The table lists the change in volume per atom, maximum gap near the Fermi level and distance to the site's neighbours of 7 point defects in crystals that contain carbon, calculated with PBEsol in GPAW.

```
crystal,crystal structure,defect,change in volume (%),max. gap near the Fermi level (eV),mean distance to neighbours (Å)
LaCO,C2/m,"Y-doped, cell of 24 atoms",-2.381,2.829,2.290
TiC,zinc blende,"N-doped, cell of 32 atoms",-0.711,0.271,2.000
Al2CS,R3m,12.5% Ge,-0.532,0.476,1.989
Si5SnC6,P3m1,4.17% N,-0.442,0.668,1.947
GeC,P6_3mc,"Al-doped, −2% biaxial strain in the (0001) plane, cell of 32 atoms",0.332,1.759,1.972
C,R-3m,"1.85% P, +0.5% biaxial strain in the (111) plane",1.109,3.612,1.699
SiC,wurtzite,"12.5% Al, −0.5% biaxial strain in the (0001) plane",1.285,1.882,1.969
```

The change in volume per atom ranges from -2.381 % for Y-doped LaCO to 1.285 % for SiC with 12.5% Al. As a tendency, the change in volume per atom decreases as the distance to the site's neighbours increases, so crystals with a larger distance to the site's neighbours mostly show a smaller change in volume per atom.

The tendency does not hold for Al-doped GeC and Si5SnC6 with 4.17% N. Although the distance to the site's neighbours of Al-doped GeC is larger (1.972 Å against 1.947 Å), its change in volume per atom is larger (0.332 % against -0.442 %). With a distance to the site's neighbours of 1.947 Å, Si5SnC6 with 4.17% N is very close to SiC with 12.5% Al (1.969 Å), but its change in volume per atom of -0.442 % differs clearly from the 1.285 % of SiC with 12.5% Al.